Elastic constant C12 and formation energy in crystals that contain palladium

Here we compare 8 crystals that contain palladium. We calculate their elastic constant C12 and formation energy with MACE-MPA-0, using MACE 0.3.16.

```
crystal,C12 (GPa),formation energy (eV/atom)
Mn6PdIr (P-6m2),21.97,-0.076
SrZrAl4Pd4 (P4mm),65.44,-0.713
MnCo5Pd2 (I4/mmm),74.78,0.064
Th2Pd (I4/mcm),76.80,-0.512
Au2PdSn (Heusler),114.73,-0.149
CoPd2IrGe2 (P4/nmm),146.06,-0.277
Fe5Pd3Pt2 (R-3m),162.30,-0.010
PdIrRu2Si2 (P-6m2),401.34,-0.334
```

The formation energy ranges from -0.713 eV/atom for SrZrAl4Pd4 to 0.064 eV/atom for MnCo5Pd2. Across the table, the formation energy and the elastic constant C12 vary without a clear pattern between them.